## Volume per atom, formation energy and band gap of crystals that contain yttrium

For 11 crystals that contain yttrium, the table gives the volume per atom, formation energy and band gap as calculated with PBE. The calculations were run in the unnamed plane-wave code.

| crystal | volume per atom (Å³) | formation energy (eV/atom) | band gap (eV) |
|---|---|---|---|
| LuYIn2 (Heusler) | 26.0 | -0.438 | 0.000 |
| Y3ScCu4 (Im-3m) | 20.2 | -0.239 | 0.000 |
| Y2CoSn8 (P4/mmm) | 24.7 | -0.287 | 0.000 |
| LiY6Al (P-6m2) | 28.4 | -0.002 | 0.000 |
| LaYTi2O6 (P4/mmm) | 12.0 | -3.060 | 0.000 |
| LiYTeSe (P3m1) | 26.2 | -1.490 | 1.038 |
| Y2Al3In3N8 (Cmm2) | 14.3 | -0.720 | 1.074 |
| LaYSc2O6 (P4/mmm) | 13.2 | -3.186 | 2.571 |
| YAlO3 (cubic perovskite) | 10.2 | -3.167 | 2.860 |
| YNbO4 (P2_1) | 12.3 | -3.072 | 2.909 |
| YAl6GaO12 (P1) | 10.7 | -2.834 | 3.735 |

The lowest formation energy belongs to LaYSc2O6, at -3.186 eV/atom. The highest belongs to LiY6Al, at -0.002 eV/atom. There is a general tendency for the formation energy and the volume per atom to rise together, though not in every case.

Compare Y3ScCu4 and LiYTeSe: the formation energy is higher for Y3ScCu4 (-0.239 eV/atom, against -1.490 eV/atom), but the volume per atom is smaller (20.2 Å³, against 26.2 Å³). The same happens with YAl6GaO12 and LaYSc2O6. Although YAl6GaO12 has a higher formation energy than LaYSc2O6 (-2.834 eV/atom versus -3.186 eV/atom), it has a volume per atom of 10.7 Å³, which is smaller than the 13.2 Å³ found for LaYSc2O6.

With PBE, the calculated band gaps tend to come out smaller than the measured values.